## Crystals that contain lithium: formation energy, elastic constant C44 and elastic constant C13

The following data cover 8 crystals that contain lithium. Their formation energy, elastic constant C44 and elastic constant C13 were calculated with PET-OMat-S, using UPET. The mean atomic mass is not a calculated result but follows from the formula.

```
crystal	formation energy (eV/atom)	C44 (GPa)	C13 (GPa)	mean atomic mass (u)
Li3Mn (P4/mmm)	0.27	15	11.7	18.94
Li3Nb2Ir3B (R3m)	-0.17	28	117.4	88.23
LiY3Hg2Pd2 (R-3m)	-0.32	15	34.9	110.96
LiVTe2 (R-3m)	-0.53	14	23.9	78.27
LiAlTe2 (R3m)	-0.63	8	13.2	72.28
LiInTe2 (P-4m2)	-0.64	10	19.5	94.24
LiIrS2 (P-3m1)	-0.76	24	38.9	65.82
LiGaSe2 (I-42d)	-0.92	27	29.4	58.65
```

The highest elastic constant C44 in the table belongs to Li3Nb2Ir3B, at 28 GPa, and the lowest to LiAlTe2, at 8 GPa. The elastic constants C44 and elastic constants C13 broadly rise together: crystals with a higher elastic constant C44 mostly show a higher elastic constant C13. Compare Li3Mn with LiInTe2: the elastic constant C44 is 15 GPa for Li3Mn and 10 GPa for LiInTe2, so higher for Li3Mn, whereas the elastic constant C13 of Li3Mn, 11.7 GPa, is lower than that of LiInTe2, 19.5 GPa. The mean elastic constant C44 is 11 GPa for the 3 crystals that contain tellurium and 22 GPa for the remainder.